Overview of films with (0001) faces with calculated band gap, electron affinity and ionisation energy

We calculate the band gap, electron affinity and ionisation energy of 16 films with (0001) faces with HSE06@PBE, using GPAW 26.7.0, and collect the values in the table below. A relaxation with PBEsol precedes these calculations and supplies the crystal structures.

| crystal | crystal structure | film | band gap (eV) | electron affinity (eV) | ionisation energy (eV) |
|---|---|---|---|---|---|
| In2S3(0001) | R-3c | 11.7 Å | 1.694 | 5.70 | 7.40 |
| SnO2(0001) | P3_221 | 8.3 Å | 3.381 | 5.37 | 8.75 |
| Ga2Se3(0001) | P6_122 | 12.8 Å | 1.967 | 4.37 | 6.34 |
| SiO2(0001) | P3_221 | 10.9 Å | 5.679 | 4.07 | 9.75 |
| In2O3(0001) | R-3c | 4.8 Å | 2.688 | 4.06 | 6.75 |
| Si5S2O8(0001) | – | 9 Å, S at the surface | 4.231 | 3.74 | 7.98 |
| Ga2O3(0001) | R-3c | 6.7 Å | 4.871 | 3.63 | 8.50 |
| Si3H(0001) | – | 10 Å, H-capped, H at the surface | 1.488 | 3.46 | 4.94 |
| Si3N4(0001) | P6_3/m | 7.3 Å | 3.346 | 3.34 | 6.68 |
| Si(0001) | P6_3/mmc | 6.3 Å, H-capped | 1.852 | 3.25 | 5.10 |
| Lu2S3(0001) | R-3c | 6.0 Å | 2.800 | 2.62 | 5.42 |
| Sr3AlN3(0001) | P6_3/m | 13.3 Å | 1.548 | 2.61 | 4.15 |
| LiNbO3(0001) | R-3 | 9.5 Å | 5.998 | 1.95 | 7.94 |
| K3Sb(0001) | P6_3/mmc | 10.7 Å | 1.032 | 1.69 | 2.72 |
| Al2O3(0001) | R-3c | 17.4 Å | 6.594 | 1.31 | 7.90 |
| La2O3(0001) | P-3m1 | 6.0 Å | 5.433 | 1.26 | 6.69 |

In general, the band gap rises with the ionisation energy, although not in every case. Counter to this tendency, the band gap of In2S3(0001) (1.694 eV) is smaller than that of Lu2S3(0001) (2.800 eV), even though the ionisation energy of In2S3(0001) is higher (7.40 eV vs 5.42 eV). Among the 8 crystals that contain oxygen, the mean ionisation energy is 8.03 eV, against 5.34 eV for all other entries. Of all entries, SiO2(0001) reaches the highest ionisation energy (9.75 eV), while K3Sb(0001) shows the lowest (2.72 eV).